## Calculated surface energy and mean nearest-neighbour distance of films with (010) faces

The table below holds the surface energy and mean nearest-neighbour distance for 18 films with (010) faces. All values are computed with PET-MAD-S 1.6 in UPET 0.3.1.

\begin{tabular}{lrrrr}
\hline
crystal & crystal structure & film & surface energy (J/m²) & mean nearest-neighbour distance (Å) \\
\hline
SiGeO4(010) & Cmmm & 12.3 Å & 1.2 & 1.79 \\
SiO2(010) & Cc & 8.8 Å & 1.9 & 1.57 \\
Ta3B4(010) & Immm & 6.5 Å & 3.9 & 2.03 \\
Na2SO4(010) & Fddd & 9.8 Å & 0.5 & 1.72 \\
NbW(010) & Cmmm & 4.5 Å & 2.8 & 2.69 \\
WMoSi2Ge2(010) & Cmmm & 8.1 Å & 1.6 & 2.55 \\
Zn2CdHgS4(010) & Cm & 9.9 Å & 0.3 & 2.35 \\
PbCl2(010) & Pnma & 9.0 Å & 0.2 & 2.76 \\
Al5As4P(010) & Cm & 8.0 Å & 0.9 & 2.40 \\
HfO2(010) & P2\_1/c & 5.2 Å & 2.8 & 1.97 \\
NiPdSi2(010) & Pmc2\_1 & 5.8 Å & 1.9 & 2.32 \\
Sc2Ge2Te3Se2(010) & Cm & 11.4 Å & 0.2 & 2.69 \\
TiTaSi4(010) & P2/c & 8.6 Å & 2.3 & 2.52 \\
Ga3InAs4(010) & Cm & 4.1 Å & 0.5 & 2.43 \\
NbVP2(010) & Imm2 & 9.9 Å & 2.8 & 2.41 \\
Ta2W2Mo(010) & Fmm2 & 9.1 Å & 3.0 & 2.71 \\
CuAgSnSe3(010) & Cm & 4.1 Å & 0.3 & 2.42 \\
ZrTiO4(010) & P2\_12\_12 & 7.7 Å & 1.4 & 1.92 \\
\hline
\end{tabular}

The surface energy and the mean nearest-neighbour distance appear unrelated in this set of crystals. Of the crystals in the table, 3 contain tantalum. Their mean surface energy is 3.1 J/m², while the others average 1.3 J/m².